Table of net spin moment per atom and effective electron mass for crystals that contain manganese

For 6 crystals that contain manganese, the net spin moment per atom and effective electron mass were calculated with r2SCAN using VASP, and the results are given below. The crystal structures used here had been relaxed beforehand with PBEsol.

```
crystal	net moment per atom (μB)	electron mass (mₑ)
MnGeO3 (R-3)	0.000	0.326
MnAl2O4 (spinel)	0.000	0.384
KMnTlF4 (I4mm)	0.714	0.670
ZrMnO3 (R3c)	1.000	2.173
MnZnS2 (P-3m1)	1.250	0.708
MnCdSeS (Cm)	0.000	0.237
```

The effective electron mass and the net spin moment per atom largely increase together: the larger the net spin moment per atom, the larger the effective electron mass in most cases. An exception to this tendency is MnZnS2: its net spin moment per atom is larger than that of ZrMnO3 (1.250 μB against 1.000 μB), yet its effective electron mass is smaller (0.708 mₑ against 2.173 mₑ).